This table holds 18 crystals that contain potassium. For each one it gives the volume per atom and band gap, as calculated with LDA in Quantum ESPRESSO.

| crystal | structure | volume per atom (Å³) | band gap (eV) |
|---|---|---|---|
| KNbCuN2 | P-4m2 | 16.1 | 0.0 |
| KLaTe2 | R-3m | 36.0 | 1.4 |
| KYTe2 | R-3m | 32.7 | 1.0 |
| KInTe2 | I4/mcm | 31.4 | 0.8 |
| KNbSe3 | R3m | 25.5 | 0.0 |
| KLi4NbO5 | P-1 | 10.2 | 4.1 |
| CsKRuF6 | F-43m | 16.4 | 0.0 |
| KNa2BN2 | I4/mmm | 14.3 | 2.1 |
| KMo3S3 | P6_3/m | 19.5 | 0.0 |
| CsKWF6 | F-43m | 16.8 | 0.0 |
| KNbO3 | Amm2 | 12.4 | 1.8 |
| RbKSn2O3 | R-3m | 20.7 | 0.8 |
| KLiS | half-Heusler | 24.2 | 2.8 |
| K3P | P6_3/mmc | 31.5 | 0.3 |
| K2Te | P6_3/mmc | 33.9 | 1.5 |
| K3Sb | Fm-3m | 34.3 | 1.0 |
| K3La2YTe6 | C2/m | 34.9 | 1.3 |
| KCuTe | P6_3/mmc | 26.5 | 0.7 |

For these crystals, the volume per atom and the band gap do not seem to be related. Split the table in two. The 3 crystals that contain oxygen have a mean band gap of 2.2 eV. The remaining ones average 0.9 eV. LDA usually gives volumes slightly smaller than measured ones. So its densities are usually slightly too high.